Computed density, formation energy and mean nearest-neighbour distance of selected crystals of space group C2/m

For 18 crystals of space group C2/m, the density, formation energy and mean nearest-neighbour distance were calculated with VASP 6.6.1 at the r2SCAN level. The results are given in the table. The column for the mean atomic mass is given by the formula and does not depend on the calculations.

| crystal | density (g/cm³) | formation energy (eV/atom) | mean atomic mass (u) | mean nearest-neighbour distance (Å) |
|---|---|---|---|---|
| Al3W2MoO12 | 6.801 | −2.69 | 41 | 1.895 |
| HfSn3O8 | 7.496 | −2.39 | 55 | 2.062 |
| ZrHfTiN3 | 8.978 | −1.89 | 60 | 2.195 |
| Zr6CN5 | 7.113 | −1.86 | 52 | 2.284 |
| YCu3Bi2O6 | 6.638 | −1.50 | 66 | 1.949 |
| YAl2GaN4 | 5.458 | −1.14 | 34 | 2.051 |
| HfTa2NbC4 | 12.349 | −0.86 | 85 | 2.237 |
| Ta2Nb3C5 | 10.374 | −0.72 | 70 | 2.213 |
| Sc5Al2Sb7 | 5.312 | −0.71 | 81 | 2.896 |
| CsRbCu2S4 | 2.913 | −0.70 | 59 | 2.506 |
| HfV3C4 | 8.018 | −0.66 | 47 | 2.068 |
| TiNbSi4 | 4.810 | −0.47 | 42 | 2.491 |
| IrSe2 | 9.908 | −0.40 | 117 | 2.467 |
| W3Mo2Si10 | 8.454 | −0.37 | 68 | 2.585 |
| Ag2SnPbS4 | 6.601 | −0.36 | 84 | 2.701 |
| In2Ni3Sn2 | 8.579 | −0.19 | 92 | 2.595 |
| Ta6WSi7 | 10.906 | −0.08 | 105 | 2.502 |
| Al3Cu3Ag2 | 7.101 | −0.05 | 61 | 2.550 |

Crystals with a larger mean nearest-neighbour distance tend to have a higher formation energy as well. Not every pair fits. For Sc5Al2Sb7 the mean nearest-neighbour distance is 2.896 Å and the formation energy is −0.71 eV/atom. For Ta6WSi7 they are 2.502 Å and −0.08 eV/atom. The formation energy of Sc5Al2Sb7 is lower, although its mean nearest-neighbour distance is larger.

An exception is likewise recorded for Zr6CN5 relative to HfV3C4. The larger mean nearest-neighbour distance belongs to Zr6CN5, at 2.284 Å against 2.068 Å, yet a formation energy of −1.86 eV/atom is obtained for Zr6CN5, which is lower than the −0.66 eV/atom of HfV3C4. Although HfSn3O8 and YAl2GaN4 have almost equal mean nearest-neighbour distances (2.062 Å and 2.051 Å), a clear difference in the formation energy is found, with −2.39 eV/atom against −1.14 eV/atom. Among the crystals listed, the mean nearest-neighbour distance is largest for Sc5Al2Sb7, at 2.896 Å, and smallest for Al3W2MoO12, at 1.895 Å.